For 12 point defects in crystals that contain tellurium, we worked out the change in volume per atom and distance to the site's neighbours. The method was PET-OMat-S, and the program was UPET 0.3.1. The table shows the values.

| crystal | crystal structure | defect | change in volume (%) | mean distance to neighbours (Å) |
|---|---|---|---|---|
| SnPbTeS | R3m | 25% Cl | -0.63 | 3.23 |
| AuSbTe2 | R3m | Pb-doped, cell of 28 atoms | 3.37 | 3.14 |
| SnTe | rock salt | 3.7% S | 0.45 | 3.11 |
| HfSnTe4 | Imma | 6.25% Cl | 0.55 | 2.90 |
| MgHg3Te4 | I-42m | Cd-doped, cell of 32 atoms | -0.12 | 2.87 |
| Cd4TeSe3 | Cm | 6.25% Sb | 1.66 | 2.84 |
| MgZnTe2 | Cm | 12.5% Ag | -0.35 | 2.80 |
| Mg2ZnCdTe4 | P3m1 | Li-doped, cell of 32 atoms | 0.24 | 2.78 |
| Zn2TeSe | R3m | In-doped, cell of 28 atoms | 2.40 | 2.76 |
| Zn6TeS5 | P3m1 | Sb-doped, cell of 36 atoms | 2.85 | 2.70 |
| InMo3Te3 | P6_3/m | 16.7% Se | -2.03 | 2.68 |
| Zn6TeSeS4 | P3m1 | Sb-doped, cell of 48 atoms | -0.35 | 2.58 |

SnPbTeS with 25% Cl has the largest distance to the site's neighbours in the table, at 3.23 Å. Sb-doped Zn6TeSeS4 has the smallest distance to the site's neighbours, at 2.58 Å. The change in volume per atom does not tell us much about the distance to the site's neighbours in this table. There is no clear pattern. Of the crystals in the table, 3 contain tin. On average, their distance to the site's neighbours is 3.08 Å. For the remaining ones it is 2.79 Å.